Below are 15 crystals that contain indium with their band gaps. The values were calculated with r2SCANh, using the unnamed code. Structure relaxation was done earlier, with PBEsol. The mean atomic mass is not an output of the calculations but is fixed by the formula.

```
crystal      structure  mean atomic mass (u)  band gap (eV)
Cs2RbInF6        Fm-3m                 58.01            7.3
ScInSiGeO7          P1                 33.86            4.9
GaInO3            C2/m                 46.51            3.2
ScInN2            C2/m                 46.95            2.6
ScGaIn2N4         R-3m                 50.04            2.4
Al2InB2N5          R3m                 26.04            2.0
In4Te3S3            P1                 93.83            1.9
Sc2InBN4            Cm                 33.95            1.8
AlGa2In3N6        P31m                 49.58            1.6
In2Te3              Cm                122.49            1.1
In3As2P           P3m1                 87.55            0.8
AgInTe2          P-4m2                119.47            0.7
In5Sb2P3         I-4m2                 91.05            0.7
InAgSe2          P-4m2                 95.16            0.7
AlGa3In2Sb6       P3m1                 99.70            0.4
```

Of the crystals in the table, Cs2RbInF6 has the largest band gap, 7.3 eV, and AlGa3In2Sb6 the smallest band gap, 0.4 eV. Crystals with a higher mean atomic mass mostly have a smaller band gap, though not without exceptions. Compare Cs2RbInF6 with Al2InB2N5: mean atomic mass 58.01 u against 26.04 u, band gap 7.3 eV against 2.0 eV. The mean atomic mass of Cs2RbInF6 is higher, and still its band gap is larger. ScGaIn2N4 and Sc2InBN4 do not fit the tendency either. With 50.04 u, the mean atomic mass of ScGaIn2N4 is higher than the 33.95 u of Sc2InBN4, but the band gap of ScGaIn2N4 is larger, at 2.4 eV against 1.8 eV. ScInSiGeO7 and Sc2InBN4 show that a similar mean atomic mass need not mean a similar band gap: 33.86 u and 33.95 u, but 4.9 eV and 1.8 eV.